## Maximum atomic spin moment and volume per atom computed for crystals that contain palladium

The table below lists the maximum atomic spin moment and volume per atom of 8 crystals that contain palladium, calculated with PBEsol in VASP 6.6.1. The mean atomic mass column is derived from the formula of each crystal, not calculated.

| crystal | max. spin moment of an atom (μB) | volume per atom (Å³) | mean atomic mass (u) |
|---|---|---|---|
| AlGaCoPd (P4mm) | 0.5 | 12.79 | 65.51 |
| TiCu2Pd (P4/mmm) | 0.6 | 13.41 | 70.34 |
| Ni2Pd (Immm) | 0.7 | 11.89 | 74.60 |
| Co5Pd3 (Amm2) | 1.8 | 12.14 | 76.74 |
| Fe6PdPt (P4/mmm) | 2.7 | 12.38 | 79.57 |
| CoAg5Pd3Sn3 (P3m1) | 1.7 | 16.76 | 106.14 |
| Co4PdPt2Ir (P2/c) | 1.9 | 12.85 | 115.57 |
| Co2Ni2PdPt3 (Amm2) | 1.9 | 12.83 | 115.86 |

As a rule, though not without exception, a crystal with a higher mean atomic mass also has a larger maximum atomic spin moment. Compare Co4PdPt2Ir and Fe6PdPt: the mean atomic mass is 115.57 u for Co4PdPt2Ir and 79.57 u for Fe6PdPt, so Co4PdPt2Ir has the higher mean atomic mass. Its maximum atomic spin moment, however, is smaller: 1.9 μB against 2.7 μB. Of all entries, Fe6PdPt has the largest maximum atomic spin moment (2.7 μB) and AlGaCoPd the smallest (0.5 μB).